The table lists densities of states near the Fermi level for 11 crystals that contain germanium, calculated with r2SCAN in VASP 6.6.1. All structures were relaxed with PBE before these calculations. Unlike the other columns, mean atomic mass is fixed by the formula.

\begin{tabular}{lrrr}
\hline
crystal & structure & DOS within 0.2 eV of the Fermi level (states/eV per atom) & mean atomic mass (u) \\
\hline
MoSiGe & Cmmm & 0.10 & 65.55 \\
WSiGe & Fmm2 & 0.11 & 94.85 \\
GeSn2C & P3m1 & 0.18 & 80.52 \\
GePb3C2 & P3m1 & 0.23 & 119.71 \\
Pt2Ge & P-62m & 0.23 & 154.26 \\
NiIrSiGe & P2\_1/m & 0.26 & 87.91 \\
LaIrGe3 & I4mm & 0.29 & 109.80 \\
Ni3PtSiGe3 & Pm & 0.32 & 77.14 \\
NiPdGe2 & P2\_1/m & 0.33 & 77.59 \\
Hf2SiGe & Pmmm & 0.39 & 114.42 \\
CoPdGe & P3m1 & 0.64 & 79.33 \\
\hline
\end{tabular}

Density of states near the Fermi level and mean atomic mass show no clear relation in this table. CoPdGe has the highest density of states near the Fermi level, 0.64 states/eV per atom. MoSiGe has the lowest, 0.10 states/eV per atom.